Table of lattice parameter c, band gap and volume per atom for crystals of space group Pm that contain nitrogen

The table lists the lattice parameter c, band gap and volume per atom of 11 crystals of space group Pm that contain nitrogen, calculated with LAK in VASP 6.6.1.

| crystal | c (Å) | band gap (eV) | volume per atom (Å³) |
|---|---|---|---|
| Al2GaInN4 | 5.692 | 2.39 | 12.1 |
| Ga2InBN4 | 5.492 | 1.87 | 11.3 |
| Zn6WTeN8 | 5.745 | 1.82 | 12.9 |
| Sc2ZnSnN4 | 6.083 | 1.40 | 14.5 |
| AlIn3N4 | 6.032 | 0.95 | 14.6 |
| ZnGa2SnN4 | 5.736 | 0.82 | 12.9 |
| NbVCN | 5.857 | 0.00 | 10.3 |
| TaNbCN | 6.062 | 0.00 | 11.4 |
| Ti4Nb2C3N3 | 7.643 | 0.00 | 10.6 |
| Ti4NbRuC3N3 | 7.661 | 0.00 | 10.4 |
| GaInAsN | 6.644 | 0.00 | 19.9 |

Mean band gap: 0.00 eV for the 4 crystals that contain niobium, 1.32 eV for the rest. The table shows a broad inverse relation between band gap and lattice parameter c: a larger band gap usually accompanies a smaller lattice parameter c. An exception is Sc2ZnSnN4: its band gap is larger than that of NbVCN (1.40 eV against 0.00 eV), yet its lattice parameter c is larger (6.083 Å against 5.857 Å).